This update covers 7 films that contain silver, with the density of states near the Fermi level and work function of each calculated with r2SCAN+rVV10 in VASP. The crystal structures were relaxed beforehand with PBE.

```
crystal,crystal structure,film,DOS within 0.2 eV of the Fermi level (states/eV per atom),work function (eV)
AgAuBi(111),–,"8 Å, Ag at the surface",0.44,4.623
Ag3Sn(100),Pmmn,7.3 Å,0.30,4.491
Mg4CdAg5(110),P4/mmm,7.1 Å,0.34,4.159
LiMg2Ag(110),Heusler,11.8 Å,0.46,3.970
Li2AgSn(110),F-43m,4.7 Å,0.39,3.872
ScAg(110),CsCl type,9.7 Å,0.97,3.777
CaAg(001),Cmcm,7.0 Å,0.52,3.340
```

Where the density of states near the Fermi level is higher, the work function is usually smaller. Compare AgAuBi(111) with Mg4CdAg5(110). The density of states near the Fermi level is higher for AgAuBi(111) (0.44 states/eV per atom against 0.34 states/eV per atom), but the work function of AgAuBi(111) is larger (4.623 eV against 4.159 eV).